For 7 crystals that contain nitrogen, we calculated effective electron masses with LDA (VWN), using FLEUR. The results are given in the following table. These calculations start from structures that had previously been relaxed with rev-vdW-DF2. Note on the table: the mean atomic mass follows from the formula and is not an output of the calculations.

| crystal | mean atomic mass (u) | electron mass (mₑ) |
|---|---|---|
| GaN (P6_3/mmc) | 41.9 | 0.20 |
| LaAgNCl (R3m) | 74.1 | 0.37 |
| AlN (P6_3/mmc) | 20.5 | 0.30 |
| BN (R3m) | 12.4 | 0.50 |
| BN (P-6m2) | 12.4 | 0.81 |
| BN (P6_3/mmc) | 12.4 | 0.51 |
| BN (Fmm2) | 12.4 | 0.47 |

Among these crystals, BN (P-6m2) has the largest effective electron mass (0.81 mₑ), while GaN has the smallest (0.20 mₑ). The effective electron mass and the mean atomic mass tend to move in opposite directions: a larger effective electron mass usually comes with a lower mean atomic mass. Against this trend, LaAgNCl has a larger effective electron mass than GaN (0.37 mₑ versus 0.20 mₑ), and still the mean atomic mass of LaAgNCl is higher: 74.1 u against 41.9 u.